For 9 crystals of two elements, the table gives the densities of states near the Fermi level as calculated with PBE in GPAW with local orbitals. Before these calculations, the structures were relaxed with PBEsol. The mean atomic mass is not a result of the calculations but follows directly from the formula.

| crystal | DOS within 0.2 eV of the Fermi level (states/eV per atom) | mean atomic mass (u) |
|---|---|---|
| ScAs (rock salt) | 0.13 | 60 |
| YCo5 (P6/mmm) | 1.52 | 64 |
| WS3 (Imma) | 0.54 | 70 |
| OsB2 (Pmmn) | 0.20 | 71 |
| V2Se5 (I4/mmm) | 0.74 | 71 |
| IrO2 (rutile) | 0.48 | 75 |
| Hg3As2 (Pn-3m) | 0.46 | 150 |
| Pt2Ge (P-62m) | 0.20 | 154 |
| Pt2Bi3 (P6_3/mmc) | 0.47 | 203 |

Between density of states near the Fermi level and mean atomic mass, the values in the table reveal no clear connection. With 1.52 states/eV per atom, YCo5 has the highest density of states near the Fermi level of all, while the density of states near the Fermi level of ScAs, 0.13 states/eV per atom, is the lowest in the table.